### Crystals of three elements: mean nearest-neighbour distance, formation energy and density

What follows is a table of 16 crystals of three elements. The mean nearest-neighbour distance, formation energy and density given for each were calculated in VASP with PBEsol.

| crystal | structure | mean nearest-neighbour distance (Å) | formation energy (eV/atom) | density (g/cm³) |
|---|---|---|---|---|
| Mg5HgO6 | Cmmm | 2.110 | -2.26 | 5.5 |
| ZrPbO4 | I4_1/amd | 2.067 | -2.02 | 7.3 |
| LiCo2O4 | Imma | 1.836 | -1.24 | 5.0 |
| MgBi2O6 | C2/m | 2.033 | -1.18 | 7.2 |
| TaSnS2 | P6_3/mmc | 2.541 | -0.94 | 7.4 |
| Li6H5F | C2/m | 1.987 | -0.86 | 1.1 |
| LiTiPt2 | Heusler | 2.632 | -0.80 | 13.2 |
| HfSnSe4 | I4_1/a | 2.630 | -0.70 | 7.1 |
| LuCd2Pt | P4/mmm | 2.863 | -0.51 | 12.6 |
| Ga6PN5 | Cm | 1.982 | -0.44 | 5.7 |
| TiNiSi4 | P2/c | 2.413 | -0.38 | 4.6 |
| AlSiP | P3m1 | 2.334 | -0.33 | 2.3 |
| TaCo2Ni | R-3m | 2.460 | -0.33 | 12.8 |
| Cd3Ni3Se4 | Pm | 2.456 | -0.21 | 7.1 |
| GdAg3Si2 | P6/mmm | 2.699 | -0.16 | 8.1 |
| HgSbAs | R3m | 2.834 | 0.07 | 8.4 |

Of all the crystals in the table, LiTiPt2 has the highest density, 13.2 g/cm³, and Li6H5F the lowest, 1.1 g/cm³. As a broad tendency, the crystals with the higher density are also those with the larger mean nearest-neighbour distance, but the tendency admits exceptions. Exceptions exist, and MgBi2O6 and TiNiSi4 provide one. Although MgBi2O6 has the higher density of the two, 7.2 g/cm³ against 4.6 g/cm³, its mean nearest-neighbour distance of 2.033 Å is smaller than that of TiNiSi4, 2.413 Å. Compare MgBi2O6 and HfSnSe4, whose density values, 7.2 g/cm³ and 7.1 g/cm³, nearly coincide. The mean nearest-neighbour distance is 2.033 Å for MgBi2O6 and 2.630 Å for HfSnSe4, a clear difference.